# Crystals that contain oxygen and their calculated band gaps

Using Quantum ESPRESSO at the r2SCAN level, the band gaps were computed for 16 crystals that contain oxygen, and the table below reports them. Before these calculations, the crystal structures had been relaxed with a different method, PBEsol. The mean atomic mass is taken from the chemical formula and does not depend on the calculations.

| crystal | structure | band gap (eV) | mean atomic mass (u) |
|---|---|---|---|
| SiO2 | P4_12_12 | 6.15 | 20.0 |
| MgBeO2 | P3m1 | 5.27 | 16.3 |
| SrZrO3 | I4/mcm | 4.33 | 45.4 |
| Zr3Hf2O10 | I4/mmm | 3.89 | 52.7 |
| MgZnO2 | R-3m | 3.34 | 30.4 |
| TiO2 | Pbcn | 3.18 | 26.6 |
| BaSrZrTiO6 | Pmm2 | 2.90 | 46.0 |
| BaSrHfTiO6 | Pmmm | 2.89 | 54.7 |
| ScTaO4 | Cmmm | 2.76 | 48.3 |
| BaTiO3 | Amm2 | 2.67 | 46.6 |
| CsCuO2 | Cmcm | 1.14 | 57.1 |
| Na2O | Pn-3m | 1.05 | 20.7 |
| WO3 | P6/mmm | 0.63 | 58.0 |
| WO3 | P4/nmm | 0.59 | 58.0 |
| WO2 | P4_2/mnm | 0.00 | 71.9 |
| RbOs2O6 | Fd-3m | 0.00 | 62.4 |

For most pairs of crystals in the table, the one whose band gap is larger has the lower mean atomic mass. A counterexample appears with Zr3Hf2O10 and Na2O: with 3.89 eV against 1.05 eV, Zr3Hf2O10 has the larger band gap, and still its mean atomic mass is higher, at 52.7 u compared with 20.7 u.